### Computed bulk modulus, volume per atom, Poisson's ratio and shear modulus for a set of crystals that contain zirconium

For 9 crystals that contain zirconium, the bulk modulus, volume per atom, Poisson's ratio and shear modulus were determined by calculation. The method was PET-MAD-S 1.6 and the code was UPET 0.3.1.

| crystal | structure | bulk modulus (GPa) | volume per atom (Å³) | Poisson's ratio | shear modulus (GPa) |
|---|---|---|---|---|---|
| ZrHfNbN3 | Imm2 | 230.87 | 11.559 | 0.31 | 99 |
| ZrNbN2 | P-3m1 | 227.98 | 11.475 | 0.30 | 103 |
| ZrCu2WO6 | R-3 | 210.06 | 11.202 | 0.36 | 67 |
| Zr2Hf2CN2 | P2 | 183.42 | 13.876 | 0.20 | 138 |
| Zr2TaSiC4 | P3m1 | 171.24 | 14.293 | 0.31 | 74 |
| Zr2RuSi | P6_3/mmc | 127.75 | 19.121 | 0.39 | 30 |
| Zr2TiAl | P4/mmm | 92.84 | 19.960 | 0.35 | 31 |
| MgZr2Ti | P4/mmm | 67.66 | 21.678 | 0.34 | 25 |
| Zr3PtS8 | R-3m | 41.82 | 22.886 | 0.25 | 25 |

On the whole, the data show an inverse tendency, with a lower bulk modulus mostly found alongside a larger volume per atom. One exception is ZrHfNbN3 relative to ZrCu2WO6. The volume per atom is 11.559 Å³ for ZrHfNbN3 and 11.202 Å³ for ZrCu2WO6, but the bulk modulus of ZrHfNbN3, 230.87 GPa, is higher than the 210.06 GPa of ZrCu2WO6.

Whether all of these crystals can actually be prepared is not addressed by calculations of this type, and several exist only in theory.